# Volume per atom and shortest interatomic distance in crystals of two elements

The following table gives volume per atom and shortest interatomic distance for 20 crystals of two elements. Each value is a calculated one. The method is PBEsol, and the program is the unnamed code.

```json
[
  {"crystal": "AlSb (zinc blende)", "volume per atom (Å³)": 29.18, "shortest distance (Å)": 2.67},
  {"crystal": "NbSi2 (P6_222)", "volume per atom (Å³)": 14.38, "shortest distance (Å)": 2.56},
  {"crystal": "CoP3 (Im-3)", "volume per atom (Å³)": 13.93, "shortest distance (Å)": 2.19},
  {"crystal": "Mo3Te4 (R-3)", "volume per atom (Å³)": 24.70, "shortest distance (Å)": 2.67},
  {"crystal": "MgO (rock salt)", "volume per atom (Å³)": 9.35, "shortest distance (Å)": 2.11},
  {"crystal": "Ru5Si3 (Pbam)", "volume per atom (Å³)": 12.75, "shortest distance (Å)": 2.37},
  {"crystal": "InN (wurtzite)", "volume per atom (Å³)": 15.48, "shortest distance (Å)": 2.16},
  {"crystal": "HfO2 (P4_2/nmc)", "volume per atom (Å³)": 10.96, "shortest distance (Å)": 2.06},
  {"crystal": "Fe3B (Pnma)", "volume per atom (Å³)": 9.24, "shortest distance (Å)": 2.03},
  {"crystal": "MoS2 (fluorite)", "volume per atom (Å³)": 16.64, "shortest distance (Å)": 2.53},
  {"crystal": "SiO2 (Pbcn)", "volume per atom (Å³)": 7.71, "shortest distance (Å)": 1.77},
  {"crystal": "MnPt (P4/mmm)", "volume per atom (Å³)": 14.35, "shortest distance (Å)": 2.68},
  {"crystal": "AlPt3 (I4/mcm)", "volume per atom (Å³)": 14.56, "shortest distance (Å)": 2.58},
  {"crystal": "LiAl3 (Cu3Au type)", "volume per atom (Å³)": 16.01, "shortest distance (Å)": 2.83},
  {"crystal": "BeNi (CsCl type)", "volume per atom (Å³)": 8.62, "shortest distance (Å)": 2.24},
  {"crystal": "Cr2N (P-31m)", "volume per atom (Å³)": 9.34, "shortest distance (Å)": 1.89},
  {"crystal": "TaO2 (rutile)", "volume per atom (Å³)": 11.65, "shortest distance (Å)": 2.01},
  {"crystal": "W2C (P-31m)", "volume per atom (Å³)": 12.33, "shortest distance (Å)": 2.09},
  {"crystal": "CoGe2 (Cmce)", "volume per atom (Å³)": 14.01, "shortest distance (Å)": 2.44},
  {"crystal": "YPt3 (Cu3Au type)", "volume per atom (Å³)": 16.77, "shortest distance (Å)": 2.87}
]
```

The volume per atom ranges from 7.71 Å³ for SiO2 to 29.18 Å³ for AlSb. In most cases, a larger shortest interatomic distance comes with a larger volume per atom. MnPt and MoS2 go against this trend. MnPt has the larger shortest interatomic distance of the two, 2.68 Å against 2.53 Å. Yet its volume per atom is smaller: 14.35 Å³ against 16.64 Å³. Mo3Te4 and MnPt match closely in shortest interatomic distance (2.67 Å, 2.68 Å). Yet the volume per atom of Mo3Te4 is 24.70 Å³, while that of MnPt is 14.35 Å³. Crystals that contain aluminium number 3. On average their volume per atom is 19.92 Å³, against 13.07 Å³ for the others.